## Calculated density, volume per atom and band gap of crystals of space group P-4m2 that contain selenium

For 7 crystals of space group P-4m2 that contain selenium, the density, volume per atom and band gap were calculated with LDA using Quantum ESPRESSO 7.5, and the results are collected in the following table.

```
crystal   density (g/cm³)  volume per atom (Å³)  band gap (eV)
HgCdSe2               7.1                27.591          0.000
CdPbSe2               6.2                32.081          0.564
Zn2TeSe               5.8                24.244          0.883
Zn3CdSe4              5.7                22.860          0.910
ZnSnSe2               5.1                27.734          0.000
Zn2SeS                5.0                20.009          1.571
Li2CrSe2              3.8                19.427          0.000
```

CdPbSe2 has the largest volume per atom in the table, 32.081 Å³, and Li2CrSe2 the smallest volume per atom, 19.427 Å³. On the whole, a higher density goes with a larger volume per atom in this table. Against this trend, Zn2TeSe has a higher density than ZnSnSe2 (5.8 g/cm³ and 5.1 g/cm³), but a volume per atom that is smaller, 24.244 Å³ as opposed to 27.734 Å³. In terms of atomic quantities, the density equals the mean atomic mass divided by the volume per atom. A factor of 1.6605 turns u per Å³ into g/cm³. A mean volume per atom of 27.511 Å³ is found for the 3 crystals that contain cadmium, compared with 22.854 Å³ for the others.